## Computed change in volume per atom and gap between filled and empty levels across indium-doped crystals that contain fluorine

Collected below are 7 indium-doped crystals that contain fluorine and their change in volume per atom and gap between filled and empty levels, each value the result of a PBE calculation in VASP.

```
crystal   crystal structure                      defect  change in volume (%)  gap between filled and empty levels (eV)
BaZnSbF              P4/nmm  In-doped, cell of 32 atoms                  1.67                                      0.00
CaCdF4                 R-3m  In-doped, cell of 24 atoms                  0.95                                      0.00
CaSnF6                  R-3  In-doped, cell of 32 atoms                  3.19                                      0.00
CaF2                   Pnma  In-doped, cell of 24 atoms                  1.88                                      0.16
SnF2               P4_12_12  In-doped, cell of 24 atoms                 -1.66                                      0.40
Rb2KCrF6              Fm-3m  In-doped, cell of 40 atoms                  3.17                                      2.39
ScF3              ReO3 type  In-doped, cell of 32 atoms                  1.18                                      5.82
```

Knowing the gap between filled and empty levels of a crystal here says little about its change in volume per atom.